The transverse speed of sound, longitudinal speed of sound and entropy at 298 K of 18 crystals of three elements are collected here. Each value is the result of a calculation with PBEsol in Quantum ESPRESSO.

```
crystal             transverse speed of sound (km/s)  longitudinal speed of sound (km/s)  entropy at 298 K (J/(K·mol of atoms))
AlIn3As4 (P-43m)                                 2.4                                4.36                                     36
Ti2BeRu (P4/mmm)                                 3.7                                6.84                                     23
HfNbB4 (Pmmm)                                    5.1                                8.06                                     14
HfTaB4 (Pmmm)                                    4.5                                7.17                                     15
Mo3P2C (R32)                                     4.3                                7.68                                     19
K4SeS (P4/mmm)                                   2.1                                3.86                                     42
Y3Zn2Tl (P-3m1)                                  2.2                                4.02                                     44
ZnHg3S4 (P-43m)                                  1.6                                3.59                                     40
ZrTiN2 (P4/mmm)                                  5.2                                8.85                                     18
MgTiB4 (Pmmm)                                    7.3                               11.27                                     10
Ta2NbB6 (R-3m)                                   4.6                                7.59                                     15
AlCuIr2 (P4/mmm)                                 2.7                                5.15                                     31
Ti2VB6 (R-3m)                                    7.4                               11.39                                      9
HfAlPd2 (P6_3/mmc)                               2.4                                4.89                                     34
BaNaP (P-62m)                                    2.5                                4.22                                     38
HfTiB4 (Pmmm)                                    5.6                                8.60                                     12
HgCdSe2 (P-4m2)                                  1.5                                3.22                                     47
BaWO4 (I4_1/a)                                   2.0                                3.89                                     26
```

Ti2VB6 has the highest longitudinal speed of sound in the table, 11.39 km/s. The lowest longitudinal speed of sound belongs to HgCdSe2, at 3.22 km/s. The longitudinal speed of sound mostly follows the transverse speed of sound. A higher transverse speed of sound usually comes with a higher longitudinal speed of sound. Compare BaNaP with HfAlPd2. With 2.5 km/s against 2.4 km/s, BaNaP has the higher transverse speed of sound. Its longitudinal speed of sound, however, is lower, at 4.22 km/s against 4.89 km/s. Of the crystals listed, 5 contain titanium. Their mean longitudinal speed of sound is 9.39 km/s, while the remaining crystals average 5.21 km/s.